Crystals that contain gadolinium and their formation energy, volume per atom and net spin moment per atom

The calculations cover 14 crystals that contain gadolinium. They were run with PBE+U in VASP. The table collects the resulting formation energy, volume per atom and net spin moment per atom. The mean atomic mass follows from the formula, not from the calculations.

| crystal | mean atomic mass (u) | formation energy (eV/atom) | volume per atom (Å³) | net moment per atom (μB) |
|---|---|---|---|---|
| GdIn4AgAu (Pnma) | 131.6 | -0.300 | 23.7 | 1.036 |
| GdAl12Pb16 (I-43m) | 130.9 | 0.115 | 26.4 | 0.261 |
| GdCd4Pd2 (P4_2/mnm) | 117.1 | -0.399 | 21.8 | 1.032 |
| GdMnSb3 (Pbcm) | 115.5 | -0.469 | 24.2 | 0.870 |
| GdCoSn4 (Pmma) | 115.2 | -0.147 | 24.3 | 1.233 |
| GdGaPd2 (Pnma) | 110.0 | -0.852 | 19.0 | 1.813 |
| GdZnRh (Pnma) | 108.5 | -0.662 | 19.6 | 2.376 |
| Gd3Mn2Ge3 (Cmcm) | 99.9 | -0.582 | 21.1 | 1.926 |
| GdNi4As12 (Im-3) | 75.9 | -0.269 | 18.1 | 0.439 |
| LiGd2Si3 (P6/mmm) | 67.6 | -0.602 | 19.7 | 2.438 |
| NaGdCl4 (P-1) | 53.7 | -2.554 | 27.0 | 1.167 |
| Na2Gd2Ti3O10 (I4/mmm) | 39.1 | -3.337 | 12.4 | 0.824 |
| GdSiBO5 (P3_121) | 34.5 | -3.378 | 11.0 | 0.875 |
| Na5GdO4 (Pmmn) | 33.6 | -2.051 | 16.9 | 0.700 |

Crystals with a higher formation energy mostly have a higher mean atomic mass as well. This is a tendency, not a strict rule. Compare GdNi4As12 with GdMnSb3. The formation energy of GdNi4As12 is higher, -0.269 eV/atom against -0.469 eV/atom. But the mean atomic mass of GdNi4As12 is lower, 75.9 u against 115.5 u.

The formation energy is highest for GdAl12Pb16 (0.115 eV/atom). It is lowest for GdSiBO5 (-3.378 eV/atom). The mean formation energy is -2.922 eV/atom for the 3 crystals that contain oxygen. It is -0.611 eV/atom for the others.